The following 7 crystals of space group P-6m2 are shown with band gap, formation energy and lattice parameter a. The calculations used RPBE+D3 and were run in VASP. Unlike the other values, the mean atomic mass follows directly from the formula.

<table>
<tr><th>crystal</th><th>band gap (eV)</th><th>formation energy (eV/atom)</th><th>a (Å)</th><th>mean atomic mass (u)</th></tr>
<tr><td>ZnSnN2</td><td>0.0</td><td>0.7864</td><td>3.4686</td><td>53.03</td></tr>
<tr><td>ZnGeN2</td><td>0.0</td><td>0.7218</td><td>3.2684</td><td>41.51</td></tr>
<tr><td>ZnSiN2</td><td>0.0</td><td>0.4275</td><td>3.1516</td><td>30.37</td></tr>
<tr><td>AlGaIn2Se6</td><td>0.0</td><td>-0.5083</td><td>4.2173</td><td>80.02</td></tr>
<tr><td>AlGaIn2S6</td><td>0.3</td><td>-0.6947</td><td>3.9843</td><td>51.87</td></tr>
<tr><td>Al4SeS3</td><td>1.4</td><td>-0.8707</td><td>3.6273</td><td>35.38</td></tr>
<tr><td>AlGaIn2O6</td><td>1.7</td><td>-1.9269</td><td>3.3209</td><td>42.23</td></tr>
</table>

ZnSnN2 has the highest formation energy in the table, 0.7864 eV/atom. AlGaIn2O6 has the lowest formation energy, -1.9269 eV/atom. The band gap and the formation energy tend to run opposite. A larger band gap usually comes with a lower formation energy. Averaged over the 3 crystals that contain zinc, the formation energy is 0.6452 eV/atom. For the others it is -1.0002 eV/atom.